## Table of surface energy and mean nearest-neighbour distance for films that contain zinc

Calculations with SevenNet-l3i5 in SevenNet 0.13.0 gave the surface energy and mean nearest-neighbour distance of the 12 films that contain zinc shown below.

| crystal | crystal structure | film | surface energy (J/m²) | mean nearest-neighbour distance (Å) |
|---|---|---|---|---|
| MnZn2Cu(110) | P4/mmm | 3.8 Å | 1.27 | 2.5922 |
| MgZnO2(100) | Pmn2_1 | 4.9 Å | 1.13 | 1.9260 |
| ZnAl(11-20) | R-3m | 4.3 Å | 0.89 | 2.7658 |
| Zn2CdO3(100) | Cmc2_1 | 10.1 Å | 0.84 | 1.9913 |
| Zn5TeS4(100) | I-4m2 | 7.9 Å | 0.33 | 2.3388 |
| ZnSnO3(0001) | R-3 | 18.7 Å | 0.33 | 2.0316 |
| Zn5TeSe3S(010) | Imm2 | 8.0 Å | 0.31 | 2.4231 |
| ZnSiAsP(11-20) | R3m | 5.8 Å | 0.31 | 2.3340 |
| Zn3Te2S(100) | I-4m2 | 6.3 Å | 0.26 | 2.4732 |
| ZnHgSeS(11-20) | P3m1 | 10.1 Å | 0.15 | 2.4484 |
| ZnHg2Se2S(010) | Cm | 4.2 Å | 0.13 | 2.4206 |
| ZnPtAs2(11-20) | R3m | 8.2 Å | 0.02 | 2.4330 |

At the two ends of the range in surface energy stand MnZn2Cu(110), with 1.27 J/m², and ZnPtAs2(11-20), with 0.02 J/m². Sorting by mean nearest-neighbour distance gives no consistent order in surface energy. The 5 crystals that contain sulfur have a mean surface energy of 0.24 J/m², against 0.68 J/m² for the others.